Below are change in volume per atom and distance to the site's neighbours of 14 tin-doped crystals. The values come from PET-MAD-S 1.6+D3(BJ) calculations run in UPET.

```
crystal,crystal structure,defect,change in volume (%),mean distance to neighbours (Å)
GaAlN2,P3m1,"Sn-doped, cell of 32 atoms",2.41,2.03
Al2InN3,Cmc2_1,"Sn-doped, cell of 24 atoms",3.18,2.05
Na2Al3AgO6,C2/m,"Sn-doped, cell of 48 atoms",3.29,2.06
Si5Ge3C2,C2,"Sn-doped, cell of 30 atoms",1.74,2.20
Ga5AsP4,Cm,"Sn-doped, cell of 30 atoms",1.74,2.50
InAgSe2,I-42d,"Sn-doped, cell of 32 atoms",0.36,2.58
GaSb,zinc blende,"Sn-doped, cell of 32 atoms",0.02,2.59
Al4Ga4SbAs7,Pm,"Sn-doped, cell of 32 atoms",1.69,2.60
Ga3InSe3S,P3m1,"Sn-doped, cell of 32 atoms",0.16,2.62
Al3Ga2SbAs4,R3m,"Sn-doped, cell of 30 atoms",1.76,2.69
InAlSb2,P-4m2,"Sn-doped, cell of 32 atoms",0.13,2.70
YScPt2Bi2,P-4m2,"Sn-doped, cell of 24 atoms",-0.61,2.72
WSe2,P6_3/mmc,"Sn-doped, cell of 24 atoms",0.32,2.88
TaNbP4,Cm,"Sn-doped, cell of 36 atoms",1.73,2.90
```

At the top of the distance to the site's neighbours range is Sn-doped TaNbP4 with 2.90 Å. At the bottom is Sn-doped GaAlN2 with 2.03 Å. A larger change in volume per atom generally goes with a smaller distance to the site's neighbours, though not in every case. The tendency does not hold for Sn-doped TaNbP4 and Sn-doped GaSb. Despite a larger change in volume per atom (1.73 % against 0.02 %), Sn-doped TaNbP4 has a larger distance to the site's neighbours, 2.90 Å against 2.59 Å. Sn-doped Si5Ge3C2 (1.74 %) and Sn-doped TaNbP4 (1.73 %) are close in change in volume per atom, yet their distance to the site's neighbours is 2.20 Å and 2.90 Å. Mean distance to the site's neighbours: 2.35 Å for the 6 crystals that contain aluminium, 2.62 Å for the rest.